## Computed maximum atomic spin moment and formation energy across crystals of space group Amm2

For 10 crystals of space group Amm2, we calculated the maximum atomic spin moment and formation energy using PBE+D3(BJ) as implemented in GPAW 26.7.0, and the results are collected here.

| crystal | max. spin moment of an atom (μB) | formation energy (eV/atom) |
|---|---|---|
| VAlAs2I2 | 2.248 | -0.22 |
| Fe4Te3Se | 1.916 | -0.10 |
| Fe4Te3S | 1.890 | -0.15 |
| VBiBr2N2 | 1.735 | 0.53 |
| Mn4TeSe3 | 1.520 | -0.24 |
| VAsCl | 1.420 | -0.49 |
| VInAs2Cl2 | 0.950 | -0.44 |
| LaCeTe6 | 0.564 | -1.05 |
| Ti2I3Cl3 | 0.122 | -1.41 |
| CdNiO4 | 0.112 | -0.29 |

Crystals with a larger maximum atomic spin moment tend to have a higher formation energy as well. VAlAs2I2 and VBiBr2N2 go against this trend: VAlAs2I2 has the larger maximum atomic spin moment of the two (2.248 μB against 1.735 μB), yet its formation energy is lower (-0.22 eV/atom against 0.53 eV/atom). Another counterexample comes from VAsCl and CdNiO4. Although VAsCl shows the larger maximum atomic spin moment of the two, at 1.420 μB against 0.112 μB, its formation energy is lower, with -0.49 eV/atom for VAsCl and -0.29 eV/atom for CdNiO4.